This table holds the density, shear modulus, elastic constant C12 and elastic constant C11 of 17 crystals of space group P4/mmm that contain nitrogen. All values were computed in UPET 0.3.1 at the PET-OMat-S level.

```
crystal     density (g/cm³)  shear modulus (GPa)  C12 (GPa)  C11 (GPa)
La2PN                  5.69                50.71      72.72      157.0
Mg6SbPN2               3.45                58.08      54.79      146.1
LaInN2                 7.15                58.48      57.48      193.6
Mg2Mn6CN               5.75                60.57      50.50      177.4
TaNbN2                11.47                63.63     331.87      377.4
NbMoN2                 8.48                79.79     342.07      403.9
ScInCo6N2              7.92                80.80     112.53      291.0
YIn7N8                 7.82                93.25      57.32      289.4
Y3InN4                 6.31               102.11      58.94      292.7
HfRuN2                11.80               122.57     243.47      416.2
ZrTi3Nb2N6             6.60               128.10     229.53      436.4
YScN2                  5.08               130.26      76.66      344.6
YAlN2                  4.89               134.81      58.49      366.7
Sc3GaN4                4.83               135.07      57.16      386.3
LuAlN2                 8.36               154.73      62.14      410.9
ZrTaCN                10.60               158.36     231.00      490.5
ScAlN2                 4.06               164.31      55.24      454.2
```

The density is highest for HfRuN2 (11.80 g/cm³) and lowest for Mg6SbPN2 (3.45 g/cm³). As a tendency, the crystals with the higher elastic constants C12 are also those with the higher densities, with some exceptions. YScN2 and YIn7N8 go the other way. Although the elastic constant C12 of YScN2 is higher (76.66 GPa versus 57.32 GPa), its density of 5.08 g/cm³ is lower than the 7.82 g/cm³ found for YIn7N8. For ZrTi3Nb2N6 the elastic constant C12 is 229.53 GPa and the density 6.60 g/cm³. For ZrTaCN the elastic constant C12 is about the same, 231.00 GPa, but the density is 10.60 g/cm³.